The table below lists volume per atom, density and band gap for 14 crystals of space group I-4m2 that contain phosphorus, all calculated with r2SCAN in VASP 6.6.1.

| crystal | volume per atom (Å³) | density (g/cm³) | band gap (eV) |
|---|---|---|---|
| GaIn2AsP2 | 24.658 | 4.90 | 0.84 |
| Ga2InAs2P | 23.656 | 5.09 | 0.84 |
| Ga2CuPS2 | 19.169 | 4.30 | 0.78 |
| In5SbP4 | 27.459 | 4.96 | 0.43 |
| Ga2InSb2P | 27.709 | 5.28 | 0.23 |
| Al2In3P5 | 23.502 | 3.91 | 1.66 |
| Al2InAsP2 | 22.894 | 3.69 | 1.84 |
| Ga3Sb2P | 25.768 | 5.19 | 0.44 |
| GaIn2Bi2P | 31.763 | 6.52 | 0.00 |
| In2BAsP2 | 21.180 | 4.93 | 0.24 |
| AlGa2P3 | 20.319 | 3.53 | 1.91 |
| Ga2BSbP2 | 19.528 | 4.73 | 0.00 |
| AlB2P3 | 14.324 | 2.73 | 0.88 |
| Ga2InSbP2 | 24.774 | 4.89 | 0.44 |

Averaged over the 4 crystals that contain aluminium, the band gap is 1.57 eV, compared with 0.42 eV for the rest. By and large, the band gap is smaller for crystals whose density is higher. Compare Ga2InAs2P with Ga2BSbP2: Ga2InAs2P has the higher density, 5.09 g/cm³ against 4.73 g/cm³, while its band gap of 0.84 eV is larger than the 0.00 eV of Ga2BSbP2. There is also a mismatch between Ga3Sb2P and In2BAsP2. With 5.19 g/cm³, Ga3Sb2P has a higher density than In2BAsP2 at 4.93 g/cm³, and still the band gap of Ga3Sb2P, 0.44 eV, is larger than the 0.24 eV found for In2BAsP2.